Listed are 17 bismuth-doped crystals that contain selenium together with their distance to the site's neighbours and substitution energy. The numbers come from calculations with MACE-MPA-0, run in MACE.

```
crystal         crystal structure                             defect  mean distance to neighbours (Å)  substitution energy (eV)
GaSe                            –  Bi-doped, sheet, cell of 36 atoms                            2.703                      1.90
Zn5Se2S3                    I-4m2         Bi-doped, cell of 50 atoms                            2.716                      2.35
Ga4GeSb2Se                  I-42m         Bi-doped, cell of 40 atoms                            2.737                      0.42
Zn3Cd8HgSe10S2                 P1         Bi-doped, cell of 24 atoms                            2.744                      1.87
ZnHgSe2                      P3m1         Bi-doped, cell of 32 atoms                            2.775                      1.60
Cu2ZnSnSe4                  I-42m         Bi-doped, cell of 40 atoms                            2.851                      1.26
GeSb2Te3Se                      –  Bi-doped, sheet, cell of 28 atoms                            2.855                      0.80
SiSeS                           –  Bi-doped, sheet, cell of 36 atoms                            2.856                      1.41
Cd5Hg2Te6Se                  Imm2         Bi-doped, cell of 28 atoms                            2.874                      1.26
CdSe                  zinc blende         Bi-doped, cell of 32 atoms                            2.894                      1.52
KSbSe2                       P2/c         Bi-doped, cell of 32 atoms                            2.924                      1.67
Cd4TeSe3                   P4/mmm         Bi-doped, cell of 32 atoms                            2.996                      0.91
ZrSe2                           –  Bi-doped, sheet, cell of 36 atoms                            3.005                      3.26
TiPtTe2Se2                      –  Bi-doped, sheet, cell of 24 atoms                            3.006                      1.06
Sb2Te2Se                        –  Bi-doped, sheet, cell of 35 atoms                            3.007                      0.50
Hf3Te2Se2S2                     –  Bi-doped, sheet, cell of 27 atoms                            3.075                      1.57
Pb3SeS2                    I4/mmm         Bi-doped, cell of 30 atoms                            3.147                      2.02
```

At 3.26 eV, Bi-doped ZrSe2 tops the table in substitution energy, while Bi-doped Ga4GeSb2Se sits at the bottom with 0.42 eV. There is no clear trend linking the substitution energy to the distance to the site's neighbours in this set. The 4 crystals that contain antimony have a mean substitution energy of 0.85 eV. The others average 1.69 eV. The defects are neutral, and their energies are for atoms exchanged with the pure elements.